### The formation energy, transverse speed of sound and shear modulus of crystals that contain phosphorus

Calculations with PET-OMAD-S in UPET give the formation energy, transverse speed of sound and shear modulus of the 17 crystals that contain phosphorus listed in the table below. The mean atomic mass needs no calculation of this kind, since the formula determines it.

| crystal | structure | formation energy (eV/atom) | mean atomic mass (u) | transverse speed of sound (km/s) | shear modulus (GPa) |
|---|---|---|---|---|---|
| B5As2P3 | R3m | -0.25 | 30 | 5.5 | 119.8 |
| CaTiPN | R3m | -1.23 | 33 | 4.0 | 60.7 |
| Al2Ga2P3N | Pm | -0.41 | 38 | 3.7 | 48.6 |
| Al2Ga4AsP2N3 | C2 | -0.48 | 43 | 3.6 | 61.5 |
| AlGa2AsPN | C222_1 | -0.46 | 48 | 3.5 | 58.5 |
| Al2AsP | Pmmm | -0.30 | 40 | 3.3 | 42.4 |
| Al4Ga3InAs2P6 | Cm | -0.42 | 48 | 3.2 | 38.4 |
| Al2Ga5As4P3 | R3m | -0.38 | 57 | 3.0 | 39.7 |
| Ga4SbP3 | P-43m | -0.28 | 62 | 3.0 | 40.7 |
| AlGaIn4P6 | P3m1 | -0.27 | 62 | 2.8 | 33.3 |
| AlIn4P5 | R3m | -0.26 | 64 | 2.7 | 32.5 |
| Al2In2SbP3 | Cmm2 | -0.26 | 62 | 2.7 | 30.3 |
| AlGa2In2As3P2 | Cm | -0.30 | 68 | 2.6 | 32.5 |
| Al3In3PN5 | P3m1 | -0.54 | 44 | 2.2 | 24.9 |
| GaIn4Sb3P2 | Cm | -0.12 | 96 | 2.0 | 22.8 |
| InP | WC type | 0.14 | 73 | 2.0 | 23.0 |
| In4Sb2AsP | P-42m | -0.11 | 101 | 2.0 | 21.8 |

A higher transverse speed of sound mostly goes together with a higher shear modulus in this table, although some crystals depart from this. Exceptions exist, and Al4Ga3InAs2P6 and Ga4SbP3 provide one. Although Al4Ga3InAs2P6 has the higher transverse speed of sound of the two, 3.2 km/s against 3.0 km/s, its shear modulus of 38.4 GPa is lower than that of Ga4SbP3, 40.7 GPa. If we separate the 9 crystals that contain indium from the rest, the mean shear modulus is 28.8 GPa in the first group and 59.0 GPa in the second. Of all the crystals in the table, B5As2P3 has the highest shear modulus, 119.8 GPa, and In4Sb2AsP the lowest, 21.8 GPa.